### Band gap, volume per atom and formation energy for a set of crystals that contain barium

For 12 crystals that contain barium we computed the band gap, volume per atom and formation energy at the WC level in GPAW. The results are given in the following table.

| crystal | band gap (eV) | volume per atom (Å³) | formation energy (eV/atom) |
|---|---|---|---|
| BaMgSi (P4/nmm) | 0.000 | 27.45 | -0.43 |
| Ba3CdO4 (Amm2) | 0.209 | 19.87 | -2.11 |
| BaTeO3 (P2_1/m) | 2.612 | 18.24 | -2.00 |
| BaSrTe2O6 (Pm) | 2.251 | 17.18 | -1.99 |
| BaNaPdH3 (P6_3/mmc) | 1.379 | 15.74 | -0.45 |
| Ba2NaLiPd2H6 (P-3m1) | 1.244 | 14.94 | -0.47 |
| Ba2TaSnO6 (Fm-3m) | 0.000 | 14.85 | -2.61 |
| Ba2ZnWO6 (Fm-3m) | 2.971 | 13.27 | -2.52 |
| Ba2CoWO6 (Fm-3m) | 0.000 | 13.01 | -2.37 |
| BaSrZnWO6 (F-43m) | 2.915 | 12.87 | -2.52 |
| BaCaCoWO6 (F-43m) | 0.000 | 12.38 | -2.31 |
| BaSrTi2O6 (Fm-3m) | 1.809 | 12.26 | -3.21 |

There is a tendency for a higher formation energy to come with a larger volume per atom, with some exceptions. The trend does not hold for BaCaCoWO6 and Ba2TaSnO6. The formation energy is -2.31 eV/atom for BaCaCoWO6 and -2.61 eV/atom for Ba2TaSnO6, while the volume per atom is 12.38 Å³ for BaCaCoWO6, which is smaller than the 14.85 Å³ of Ba2TaSnO6. The volume per atom is largest for BaMgSi (27.45 Å³) and smallest for BaSrTi2O6 (12.26 Å³). If we take only the 4 crystals that contain tungsten, the mean volume per atom is 12.88 Å³. For the rest it is 17.57 Å³.